For 9 crystals of three elements, longitudinal speed of sound, formation energy and linear thermal expansion coefficient at 300 K were calculated with PET-OMAD-S, using UPET. The table gives the results.

```
crystal   structure  longitudinal speed of sound (km/s)  formation energy (eV/atom)  linear thermal expansion at 300 K (×10⁻⁶/K)
Mg3ScB8      P6/mmm                                10.8                      -0.316                                         6.16
Y2HfB6         R-3m                                 7.6                      -0.752                                         6.99
Lu2YB6         R-3m                                 7.0                      -0.621                                         7.92
TaPdSi         Pnma                                 5.1                      -0.692                                        10.26
Sc4Ag3Rh      Im-3m                                 4.7                      -0.446                                        15.55
Y4BiAs3       Pm-3m                                 4.5                      -1.366                                         7.83
Mg6SbAs3         Cm                                 4.5                      -0.539                                        21.75
Y3Cu2Au       P-3m1                                 4.0                      -0.438                                        13.44
SrHBr        P4/nmm                                 3.8                      -1.505                                        23.23
```

Longitudinal speed of sound and linear thermal expansion coefficient at 300 K tend to move in opposite directions. A higher longitudinal speed of sound usually comes with a smaller linear thermal expansion coefficient at 300 K. TaPdSi and Y4BiAs3 go against this. TaPdSi has the higher longitudinal speed of sound (5.1 km/s against 4.5 km/s), yet its linear thermal expansion coefficient at 300 K is larger: 10.26 ×10⁻⁶/K against 7.83 ×10⁻⁶/K.

Mean linear thermal expansion coefficient at 300 K: 7.02 ×10⁻⁶/K for the 3 crystals that contain boron, 15.34 ×10⁻⁶/K for the others. SrHBr has the largest linear thermal expansion coefficient at 300 K in the table, 23.23 ×10⁻⁶/K. Mg3ScB8 has the smallest, 6.16 ×10⁻⁶/K.